**Table of mean nearest-neighbour distance and density: crystals that contain oxygen**

Logged here are 10 crystals that contain oxygen with their mean nearest-neighbour distance and density, computed at the SevenNet-l3i5 level using SevenNet. Unlike the other columns, the mean atomic mass is not a computed quantity but follows from the formula.

| crystal | structure | mean nearest-neighbour distance (Å) | density (g/cm³) | mean atomic mass (u) |
|---|---|---|---|---|
| KLiH2O2 | Pm | 1.4079 | 1.7 | 13.3 |
| GeSnO4 | F-43m | 1.7677 | 2.8 | 42.6 |
| LiTi2O4 | spinel | 2.0163 | 3.6 | 23.8 |
| ZnCO3 | R-3c | 1.4679 | 4.2 | 25.1 |
| Zn4S3O | P-43m | 2.1754 | 4.3 | 46.7 |
| LaAgO2 | P6_3/mmc | 2.1628 | 5.8 | 69.7 |
| BaAl2SnO6 | R32 | 2.0231 | 5.9 | 40.6 |
| BaSrZrHfO6 | P2/m | 2.2342 | 6.7 | 59.1 |
| MoPbO4 | I4_1md | 1.9766 | 6.8 | 61.2 |
| BaSn3Pb2O9 | P4/mmm | 2.2396 | 8.2 | 70.1 |

The mean nearest-neighbour distance is largest for BaSn3Pb2O9 (2.2396 Å) and smallest for KLiH2O2 (1.4079 Å). On the whole, crystals with a higher mean atomic mass also have a larger mean nearest-neighbour distance. The tendency is not without exceptions. Compare GeSnO4 and LiTi2O4. Although GeSnO4 has the higher mean atomic mass (42.6 u, with 23.8 u for LiTi2O4), its mean nearest-neighbour distance is smaller, at 1.7677 Å against 2.0163 Å.